**Computed densities, crystals of space group P4_2/mnm**

The table below lists the densities of 7 crystals of space group P4_2/mnm, which we calculate with SevenNet-l3i5+D3(BJ) in SevenNet. The mean atomic mass is not a calculated result. It follows from the formula.

```
crystal,density (g/cm³),mean atomic mass (u)
CO2,1.699,15
MgO,2.690,20
BeO,2.918,13
MgF2,3.130,21
TiO2,4.204,27
ZnF2,4.768,34
ZnO,5.317,41
```

The table shows a tendency for mean atomic mass and density to rise together. One departure is seen for CO2, whose mean atomic mass of 15 u is higher than the 13 u of BeO, while its density of 1.699 g/cm³ is lower than the 2.918 g/cm³ of BeO.

CO2 is less dense than BeO even though its atoms are heavier. The reason is that they take up more room: 14.3 Å³ per atom against 7.1 Å³. ZnO shows the highest density in the table, at 5.317 g/cm³, while CO2 has the lowest, at 1.699 g/cm³.